**Calculated Young's modulus, longitudinal speed of sound and elastic constant C11 for crystals of four elements**

Below are the Young's modulus, longitudinal speed of sound and elastic constant C11 of 13 crystals of four elements. Every value was computed with SevenNet-0 using SevenNet.

| crystal | structure | Young's modulus (GPa) | longitudinal speed of sound (km/s) | C11 (GPa) |
|---|---|---|---|---|
| Ga2CuPSe2 | I-4m2 | 62 | 4.437 | 100 |
| Ba2ZnB6O12 | R-3 | 64 | 4.782 | 145 |
| HfZn4SiO8 | I-4 | 79 | 5.253 | 133 |
| Sr2CoNiO5 | P4/mmm | 105 | 5.314 | 171 |
| TaWMoAs3 | P3m1 | 131 | 4.524 | 199 |
| ScAlCu2O4 | P-3m1 | 134 | 6.620 | 188 |
| MgHf2ZnO6 | R3 | 148 | 5.433 | 265 |
| ZrVCN | R3m | 168 | 7.020 | 324 |
| ScAlInN3 | P3m1 | 185 | 6.873 | 280 |
| TiTaVN3 | P-6 | 188 | 6.535 | 334 |
| Sr2TaFeO6 | P4/mmm | 209 | 6.318 | 314 |
| KLaHf2O6 | P4/mmm | 224 | 6.184 | 307 |
| ZrHf3Mo2N6 | R3 | 254 | 5.807 | 342 |

ZrHf3Mo2N6 has the highest Young's modulus in the table, at 254 GPa, while Ga2CuPSe2 has the lowest Young's modulus, at 62 GPa. There is a general tendency here: where the Young's modulus is higher, the elastic constant C11 is usually higher as well. One exception is KLaHf2O6 against ZrVCN: KLaHf2O6 has the higher Young's modulus (224 GPa against 168 GPa), yet its elastic constant C11 is lower, at 307 GPa compared with 324 GPa. Averaged over the 4 entries that contain nitrogen, the Young's modulus comes to 199 GPa, against 128 GPa for the remaining crystals.